Volume per atom and lattice parameter c calculated for crystals with the hcp structure

Calculations with WC in Quantum ESPRESSO 7.5 give the volume per atom and lattice parameter c of the 10 crystals with the hcp structure listed in the table below.

```
crystal  volume per atom (Å³)  c (Å)
Cd                       21.1  5.642
Sn                       26.2  5.296
Zr                       22.5  5.125
Zn                       14.5  5.033
Ag                       16.7  4.729
Ti                       16.7  4.591
Re                       14.7  4.453
Ni                       10.4  4.015
Co                       10.4  3.972
Be                        7.9  3.567
```

The largest volume per atom in the table belongs to Sn (26.2 Å³), the smallest to Be (7.9 Å³). On the whole, the volume per atom is larger where the lattice parameter c is larger. This is a tendency, not a strict law. Zn is an exception: its lattice parameter c is larger than that of Ti (5.033 Å against 4.591 Å), yet its volume per atom is smaller, 14.5 Å³ against 16.7 Å³.